The table lists formation energy and Debye temperature for 11 crystals that contain hafnium. All values were calculated with PBE in the unnamed plane-wave code.

| crystal | structure | formation energy (eV/atom) | elastic Debye temperature (K) |
|---|---|---|---|
| Hf3Ru2 | P6_3/m | -0.209 | 201.74 |
| Hf2N2O | Imm2 | -1.970 | 226.89 |
| ZrHfO4 | C2/m | -3.439 | 361.10 |
| Zr3HfO8 | C222 | -3.426 | 378.77 |
| BaHfTi2O6 | P4/mmm | -2.686 | 425.44 |
| Zr3Hf3N8 | Imm2 | -1.533 | 466.45 |
| KHf2TiO6 | Fm-3m | -2.437 | 488.50 |
| ZrHf3O8 | P2/m | -3.420 | 494.79 |
| Zr3HfO8 | Immm | -3.391 | 553.41 |
| ZrHfN2 | Pmmn | -1.663 | 558.86 |
| Hf3Ti2N5 | C2/m | -1.662 | 574.59 |

The Debye temperature and the formation energy show no clear relation in this table. The formation energy is highest for Hf3Ru2 (-0.209 eV/atom) and lowest for ZrHfO4 (-3.439 eV/atom).